## Point defects in crystals that contain tin: defect formation energy and gap between filled and empty levels

For 18 point defects in crystals that contain tin, the defect formation energy and gap between filled and empty levels were calculated with r2SCAN+D3(BJ) using VASP, and the results are collected in the following table.

```json
[
  {"crystal": "GeSnS4", "crystal structure": "P3m1", "defect": "Sn-on-Ge antisite, cell of 24 atoms", "defect formation energy (eV)": -0.8, "gap between filled and empty levels (eV)": 1.1},
  {"crystal": "Al2CdSnO6", "crystal structure": "P-3m1", "defect": "Li interstitial, cell of 31 atoms", "defect formation energy (eV)": -2.4, "gap between filled and empty levels (eV)": 0.0},
  {"crystal": "Zr2Sn2SeS7", "crystal structure": "P3m1", "defect": "S interstitial, cell of 49 atoms", "defect formation energy (eV)": 1.6, "gap between filled and empty levels (eV)": 0.4},
  {"crystal": "Sn4Se7S", "crystal structure": "Pm", "defect": "S-on-Se antisite (site 2 of 7), cell of 24 atoms", "defect formation energy (eV)": -0.2, "gap between filled and empty levels (eV)": 1.0},
  {"crystal": "HfSnSe3S", "crystal structure": "P3m1", "defect": "Se-on-Sn antisite, cell of 24 atoms", "defect formation energy (eV)": 2.2, "gap between filled and empty levels (eV)": 0.7},
  {"crystal": "HfSnS4", "crystal structure": "P-3m1", "defect": "S interstitial, cell of 25 atoms", "defect formation energy (eV)": 1.4, "gap between filled and empty levels (eV)": 1.0},
  {"crystal": "SnSeS", "crystal structure": "P3m1", "defect": "S-on-Sn antisite (site 3 of 4), cell of 36 atoms", "defect formation energy (eV)": 2.4, "gap between filled and empty levels (eV)": 0.9},
  {"crystal": "Sn2SeS3", "crystal structure": "Cm", "defect": "Se vacancy (site 2 of 2), cell of 23 atoms", "defect formation energy (eV)": 1.8, "gap between filled and empty levels (eV)": 0.8},
  {"crystal": "SnSe2", "crystal structure": "CdI2 type", "defect": "Cu interstitial, cell of 28 atoms", "defect formation energy (eV)": 0.6, "gap between filled and empty levels (eV)": 0.0},
  {"crystal": "MgSn3O4", "crystal structure": "I4mm", "defect": "Mg-on-Sn antisite (site 2 of 2), cell of 32 atoms", "defect formation energy (eV)": -2.1, "gap between filled and empty levels (eV)": 1.7},
  {"crystal": "ZrSnSe4", "crystal structure": "P-3m1", "defect": "Li interstitial, cell of 25 atoms", "defect formation energy (eV)": -1.9, "gap between filled and empty levels (eV)": 0.0},
  {"crystal": "PtSn3S8", "crystal structure": "C2/m", "defect": "Pt-on-Sn antisite (site 1 of 2), cell of 24 atoms", "defect formation energy (eV)": 0.1, "gap between filled and empty levels (eV)": 1.3},
  {"crystal": "TiSnSeS3", "crystal structure": "P3m1", "defect": "Ti-on-Sn antisite (next to 6 S), cell of 36 atoms", "defect formation energy (eV)": -2.4, "gap between filled and empty levels (eV)": 0.0},
  {"crystal": "HfSn2SeS5", "crystal structure": "P3m1", "defect": "S-on-Se antisite, cell of 36 atoms", "defect formation energy (eV)": -0.3, "gap between filled and empty levels (eV)": 1.2},
  {"crystal": "PtSn3Se8", "crystal structure": "P2/m", "defect": "Li interstitial, cell of 25 atoms", "defect formation energy (eV)": -1.6, "gap between filled and empty levels (eV)": 0.0},
  {"crystal": "MgSnO2", "crystal structure": "Pm", "defect": "Sn interstitial, cell of 25 atoms", "defect formation energy (eV)": 1.7, "gap between filled and empty levels (eV)": 0.6},
  {"crystal": "SnS2", "crystal structure": "CdI2 type", "defect": "Sn vacancy, cell of 26 atoms", "defect formation energy (eV)": 6.4, "gap between filled and empty levels (eV)": 0.0},
  {"crystal": "TiSnSe2S2", "crystal structure": "P3m1", "defect": "Se vacancy (next to 3 Ti), cell of 23 atoms", "defect formation energy (eV)": 2.3, "gap between filled and empty levels (eV)": 0.0}
]
```

For the crystals listed, the gap between filled and empty levels and the defect formation energy appear to vary independently of each other.